### Crystals that contain tantalum: formation energy, net spin moment per atom, volume per atom and density

The values below are calculated with rVV10 in the unnamed code and cover the formation energy, net spin moment per atom, volume per atom and density of 8 crystals that contain tantalum.

```
crystal       structure  formation energy (eV/atom)  net moment per atom (μB)  volume per atom (Å³)  density (g/cm³)
TaReTeSe3          P3m1                       -0.32                      0.05                 23.08            8.772
TaMnTe2Se2        P-6m2                       -0.39                      0.45                 24.45            7.347
TaCrTe2Se2        P-6m2                       -0.36                      0.32                 24.67            7.248
TaVCN              Pmm2                       -0.61                      0.02                 10.36           10.336
TiTa3O8            P2/m                       -2.91                      0.06                 11.85            8.391
TaVSn2TeSeS6       P3m1                       -0.61                      0.10                 23.15            5.189
TaFePb2O6          Pmm2                       -1.95                      0.40                 13.29            9.335
TaFeTe2Se2        P-6m2                       -0.36                      0.29                 23.70            7.589
```

- A larger volume per atom largely goes together with a lower density, though not for every pair of crystals.
- Compared with TaVSn2TeSeS6, TaMnTe2Se2 has a larger volume per atom (24.45 Å³ against 23.15 Å³) but a higher density (7.347 g/cm³ against 5.189 g/cm³), contrary to the trend.
- TaVSn2TeSeS6 has the smaller volume per atom, yet TaMnTe2Se2 is denser. This follows from the mean atomic masses, 108.2 u for TaMnTe2Se2 and 72.4 u for TaVSn2TeSeS6: dividing mass by volume per atom gives the higher density for TaMnTe2Se2.
- The 5 crystals that contain selenium have a mean volume per atom of 23.81 Å³, and the others one of 11.83 Å³.